Calculated band gap, mean nearest-neighbour distance and effective electron mass, crystals of four elements

The following table holds band gap, mean nearest-neighbour distance and effective electron mass of 15 crystals of four elements, as computed with r2SCAN in the unnamed code.

| crystal | structure | band gap (eV) | mean nearest-neighbour distance (Å) | electron mass (mₑ) |
|---|---|---|---|---|
| Sr6SeCN2 | P4/mmm | 0.342 | 2.7015 | 0.10 |
| FeAg2GeSe4 | Pmn2_1 | 0.450 | 2.4514 | 0.09 |
| LaNb2InO7 | I-4m2 | 0.622 | 2.0631 | 0.55 |
| Ga3SbAsP | Imm2 | 0.683 | 2.4623 | 0.06 |
| Al2GaIn3N6 | P31m | 1.178 | 1.9584 | 0.15 |
| HfPbBi2O6 | Pmm2 | 1.296 | 2.1329 | 0.57 |
| Zn2SiSnP4 | I-4 | 1.464 | 2.3230 | 0.40 |
| HfAl2SnO6 | P4/mmm | 1.883 | 1.9774 | 0.54 |
| Ba2ZrGeO6 | P4/mmm | 2.329 | 2.1387 | 0.33 |
| Ba2TiSnO6 | Pmm2 | 2.705 | 2.1354 | 0.39 |
| KScTi2O6 | Amm2 | 2.878 | 1.9588 | 2.98 |
| HfZn4SiO8 | I-4 | 3.037 | 1.8288 | 0.36 |
| Ca2NbBiO6 | Amm2 | 3.491 | 2.0007 | 0.82 |
| CaHfAl2O6 | R32 | 4.562 | 1.9300 | 0.82 |
| LuYAl2O6 | Pmma | 5.107 | 1.9497 | 0.78 |

The band gap spans from 0.342 eV for Sr6SeCN2 to 5.107 eV for LuYAl2O6. The mean nearest-neighbour distance and the band gap tend to move in opposite directions: a larger mean nearest-neighbour distance usually comes with a smaller band gap. Not every pair follows the pattern. For Ba2TiSnO6 and Al2GaIn3N6, the mean nearest-neighbour distances are 2.1354 Å and 1.9584 Å, so Ba2TiSnO6 has the larger mean nearest-neighbour distance, yet the band gaps are 2.705 eV and 1.178 eV, and the band gap of Ba2TiSnO6 is the larger one.